# Overview of maximum atomic spin moment, degree of spin polarisation near the Fermi level and density of states near the Fermi level in crystals that contain oxygen

We ran LDA calculations in Quantum ESPRESSO for 10 crystals that contain oxygen, and the table shows the resulting maximum atomic spin moment, degree of spin polarisation near the Fermi level and density of states near the Fermi level. Structure relaxation was done in an earlier step, using r2SCAN. Mean atomic masses are taken from the formulas and are not part of the calculated output.

<table>
<tr><th>crystal</th><th>max. spin moment of an atom (μB)</th><th>degree of spin polarisation (%)</th><th>mean atomic mass (u)</th><th>DOS within 0.2 eV of the Fermi level (states/eV per atom)</th></tr>
<tr><td>AlFeO3 (R3c)</td><td>3.7</td><td>13.9</td><td>26</td><td>0.3</td></tr>
<tr><td>Ca2VO4 (I4/mmm)</td><td>0.5</td><td>71.8</td><td>28</td><td>0.3</td></tr>
<tr><td>Fe3SO6 (R3)</td><td>3.2</td><td>75.6</td><td>30</td><td>0.7</td></tr>
<tr><td>Fe2O3 (R-3c)</td><td>2.9</td><td>26.7</td><td>32</td><td>1.3</td></tr>
<tr><td>V3MoO6 (R3)</td><td>1.0</td><td>66.0</td><td>34</td><td>0.6</td></tr>
<tr><td>SrNi2O3 (Cmmm)</td><td>0.3</td><td>27.9</td><td>42</td><td>0.7</td></tr>
<tr><td>La2CrNiO6 (Fm-3m)</td><td>1.8</td><td>99.5</td><td>48</td><td>0.7</td></tr>
<tr><td>Ba2TaRuO6 (P4/mmm)</td><td>0.2</td><td>5.2</td><td>65</td><td>0.4</td></tr>
<tr><td>RuBiO3 (cubic perovskite)</td><td>0.4</td><td>27.3</td><td>72</td><td>0.8</td></tr>
<tr><td>NiAuO2 (R-3m)</td><td>0.5</td><td>41.8</td><td>72</td><td>0.6</td></tr>
</table>

- The maximum atomic spin moment spans from 0.2 μB for Ba2TaRuO6 up to 3.7 μB for AlFeO3.
- As a rule of thumb for this set, the higher the mean atomic mass, the smaller the maximum atomic spin moment, with some exceptions.
- The trend does not hold for La2CrNiO6 and Ca2VO4. La2CrNiO6 has a higher mean atomic mass than Ca2VO4 (48 u and 28 u). Its maximum atomic spin moment of 1.8 μB is still larger than the 0.5 μB of Ca2VO4.
- The same happens with NiAuO2 and SrNi2O3. Although NiAuO2 has a higher mean atomic mass than SrNi2O3 (72 u versus 42 u), its maximum atomic spin moment of 0.5 μB is larger than that of SrNi2O3, which is 0.3 μB.
- If you split the table, the 3 crystals that contain iron come to a mean maximum atomic spin moment of 3.3 μB, compared with 0.7 μB for the rest.